# Worked example: densities of states near the Fermi level of crystals of four elements

Using Quantum ESPRESSO 7.5 with PBEsol, densities of states near the Fermi level were computed for 18 crystals of four elements, and these values make up the table below. The crystal structures used here had previously been relaxed with PBE. Unlike the other columns, the mean atomic mass comes from the chemical formula, not from the calculations.

| crystal | structure | DOS within 0.2 eV of the Fermi level (states/eV per atom) | mean atomic mass (u) |
|---|---|---|---|
| V4ZnPbC2 | P-6m2 | 0.765 | 62.5 |
| Ti2Ni2Si3Ge | Pm | 0.627 | 46.3 |
| CrCoNi2B4 | Pm | 0.516 | 33.9 |
| Ni2Ir2SiGe | P-6m2 | 0.513 | 100.4 |
| TaWMoP3 | R3 | 0.502 | 92.3 |
| Hg5Te2SeS2 | I4mm | 0.496 | 140.1 |
| ZnGaHgAs2 | P2/m | 0.361 | 97.1 |
| Ta2SbPS2 | Cm | 0.347 | 96.5 |
| Ni3PtSi3Ge | Pm | 0.331 | 66.0 |
| Li4Cd2SnPb | R-3m | 0.331 | 72.3 |
| In2NiCu2Au | P-6m2 | 0.330 | 102.1 |
| CoPd3Si2Ge2 | Pm | 0.297 | 72.5 |
| Al3NiPtRu | P4mm | 0.295 | 72.6 |
| Zr2HfCN2 | P3m1 | 0.292 | 66.8 |
| Zr2HfCN2 | I4mm | 0.253 | 66.8 |
| Ca2CuSbO4 | P4/mmm | 0.220 | 41.2 |
| Na2NbAuO4 | P-6m2 | 0.161 | 50.0 |
| In4SbAs2N | Pm | 0.124 | 93.1 |

Reading down the column, V4ZnPbC2 has the highest density of states near the Fermi level, 0.765 states/eV per atom, and In4SbAs2N the lowest, 0.124 states/eV per atom. No clear connection between density of states near the Fermi level and mean atomic mass can be read from these values.

For TaWMoP3 the density of states near the Fermi level is 0.502 states/eV per atom, for Hg5Te2SeS2 it is 0.496 states/eV per atom, nearly equal. Their mean atomic mass, however, is 92.3 u and 140.1 u respectively. Among the crystals, 3 contain nitrogen. Their mean density of states near the Fermi level is 0.223 states/eV per atom, while that of the others is 0.406 states/eV per atom. Not all of the crystals here need be makeable, and calculations of this kind cannot settle that. Some exist only on paper.